## Calculated band gap and effective hole mass for crystals that contain aluminium

The table lists band gap and effective hole mass for 13 crystals that contain aluminium, all calculated with PBEsol in GPAW. Before these calculations, all crystal structures had been relaxed with PBE.

```
crystal      structure  band gap (eV)  hole mass (mₑ)
YAlGa2N4            Pm          1.603           2.932
ScAlN2              Cm          2.804           1.412
CaLaAlO4          I4mm          2.969           1.385
YAlGaN3             Cm          2.336           1.223
ScAlO3             R3c          4.633           1.074
AlN           wurtzite          3.964           0.646
Al3Ga3In2N8         Cm          1.264           0.520
Al4GaP5            I-4          1.540           0.309
Al7InAs3P5          Cm          1.352           0.290
AlGa4P5            I-4          1.556           0.226
Al6Sb3As2P          Cm          0.335           0.189
Al2In2AsP3          Cm          0.919           0.185
AlGa5As6          C222          0.401           0.068
```

- The largest effective hole mass in the table belongs to YAlGa2N4 (2.932 mₑ), the smallest effective hole mass to AlGa5As6 (0.068 mₑ).
- Sorting by band gap roughly sorts by effective hole mass as well, with a larger band gap usually meaning a larger effective hole mass.
- Not every pair follows the tendency. The band gap of ScAlO3 is larger than that of YAlGa2N4 (4.633 eV versus 1.603 eV), while its effective hole mass of 1.074 mₑ is smaller than the 2.932 mₑ of YAlGa2N4.
- Those that contain phosphorus, 5 in number, average an effective hole mass of 0.240 mₑ. For the other crystals the mean is 1.157 mₑ.

Usually PBEsol gives band gaps below the measured ones.